This table gives the lattice parameter b, formation energy and minimum direct gap of 10 crystals of space group Pm that contain selenium. The values are results of calculations with PBE in CP2K 2026.2.

```
crystal      b (Å)  formation energy (eV/atom)  minimum direct gap (eV)
Sb2As2Te5Se   4.19                     -0.0658                     0.40
Bi2Sb2Te5Se   4.37                     -0.1890                     0.39
Pb2TeSe       4.53                     -0.4808                     0.48
Cd3HgSe2S2    4.32                     -0.5299                     0.23
Cd8Te3Se2S3   4.45                     -0.5473                     0.34
Cd4Se3S       4.34                     -0.6222                     0.58
Zn8Te3Se2S3   4.12                     -0.6461                     0.79
Zn4Se3S       4.00                     -0.7197                     1.24
Sc2Sb2Te5Se   4.21                     -0.7549                     0.89
Zr3HfSe8      3.94                     -1.3024                     0.72
```

At the top of the range lies Sb2As2Te5Se, with a formation energy of -0.0658 eV/atom. At the bottom lies Zr3HfSe8, with -1.3024 eV/atom. On the whole, the minimum direct gap is smaller where the formation energy is higher. This is a tendency, not a law. Sb2As2Te5Se is an exception. Its formation energy is higher than that of Cd3HgSe2S2 (-0.0658 eV/atom against -0.5299 eV/atom). Yet its minimum direct gap, 0.40 eV, is larger than that of Cd3HgSe2S2, 0.23 eV. On average, the formation energy is -0.3366 eV/atom for the 3 crystals that contain antimony, and -0.6926 eV/atom for the rest.